**The outward shift of the neighbours and defect formation energy of nitrogen vacancies**

The outward shift of the neighbours and defect formation energy of 19 nitrogen vacancies are shown below. They were computed with UPET at the PET-OMat-S level.

| crystal | crystal structure | defect | mean outward shift of neighbours (Å) | defect formation energy (eV) |
|---|---|---|---|---|
| Si3Ge3N8 | R3 | N vacancy (next to 3 Ge), cell of 27 atoms | -0.11 | 2.042 |
| Al2GaN3 | P3m1 | N vacancy (next to 4 Al), +2% biaxial strain in the (0001) plane, cell of 23 atoms | 0.01 | 4.543 |
| ZrTiN2 | R-3m | N vacancy (next to 6 Ti), cell of 31 atoms | 0.10 | 2.595 |
| Sc5GaN6 | C2/m | N vacancy (site 2 of 2), cell of 35 atoms | 0.02 | 3.045 |
| YAl6GaIn4N12 | P1 | N vacancy (site 8 of 12), cell of 23 atoms | 0.05 | 3.857 |
| WMoN2 | P3m1 | N vacancy (site 4 of 4), cell of 31 atoms | -0.03 | 1.383 |
| Ga5InN6 | P3m1 | N vacancy (site 5 of 6), cell of 47 atoms | 0.00 | 2.675 |
| Al2GaIn3N6 | P3m1 | N vacancy (next to 4 Al), cell of 35 atoms | 0.10 | 4.018 |
| Al3Ga2InN6 | Cm | N vacancy (site 2 of 6), cell of 35 atoms | 0.00 | 3.682 |
| Al6PN5 | P3m1 | N vacancy (site 1 of 5), cell of 35 atoms | -0.01 | 4.920 |
| Si2GeN4 | P1 | N vacancy (site 9 of 16), cell of 27 atoms | -0.05 | 4.015 |
| ZrHfN2 | P-3m1 | N vacancy (next to 3 Hf and 3 Zr), cell of 31 atoms | 0.03 | 3.461 |
| ZrHfTi2N4 | Pmmm | N vacancy (next to 2 Hf and 4 Ti), cell of 31 atoms | 0.09 | 2.911 |
| Si4GeSnN8 | Pm | N vacancy (site 3 of 8), cell of 27 atoms | 0.04 | 2.527 |
| MgGeN2 | Pna2_1 | N vacancy (site 1 of 2), cell of 31 atoms | 0.01 | 2.747 |
| Ti3CN2 | P-3m1 | N vacancy, cell of 23 atoms | 0.06 | 2.747 |
| Ca2IN | R-3m | N vacancy, cell of 27 atoms | 0.16 | 3.028 |
| ScGaInN3 | P3m1 | N vacancy (next to 3 In and 3 Sc), cell of 23 atoms | 0.00 | 2.233 |
| Hf2TiCN2 | P3m1 | N vacancy (site 1 of 4), cell of 35 atoms | 0.10 | 3.061 |

Among these crystals, the outward shift of the neighbours is largest for the N vacancy in Ca2IN and smallest for the N vacancy in Si3Ge3N8. The values are 0.16 Å and -0.11 Å. In this table, the outward shift of the neighbours and the defect formation energy show no clear relation. Averaged over the 3 crystals that contain silicon, the outward shift of the neighbours is -0.04 Å. Averaged over the others, it is 0.04 Å. The defect energies assume neutral defects. Atoms are exchanged with the pure elements.